Calculated effective hole mass, band gap and effective electron mass for crystals that contain yttrium

For 9 crystals that contain yttrium, the table gives the effective hole mass, band gap and effective electron mass as calculated in VASP at the r2SCAN level.

\begin{tabular}{lrrrr}
\hline
crystal & structure & hole mass (mₑ) & band gap (eV) & electron mass (mₑ) \\
\hline
YGa3N4 & Cm & 1.6 & 1.7 & 0.2 \\
LaLu2YO6 & Pm & 1.2 & 4.1 & 0.7 \\
Y3BiSe2O4 & Amm2 & 0.6 & 2.2 & 0.9 \\
YSc2InN4 & C2/m & 0.6 & 1.3 & 0.4 \\
NaLiY2Se4 & Cm & 0.5 & 1.8 & 0.5 \\
YSc2AlN4 & R3m & 0.4 & 0.6 & 0.3 \\
YSc2InN4 & P4mm & 0.4 & 0.8 & 0.3 \\
YSc2GaN4 & Cmmm & 0.4 & 0.9 & 0.3 \\
YSc4AlN6 & C2/m & 0.4 & 0.6 & 0.3 \\
\hline
\end{tabular}

There is a tendency for the effective hole mass to be larger when the band gap is larger. The tendency does not hold for Y3BiSe2O4 and YGa3N4. Although Y3BiSe2O4 has a larger band gap (2.2 eV against 1.7 eV), its effective hole mass of 0.6 mₑ is smaller than the 1.6 mₑ of YGa3N4.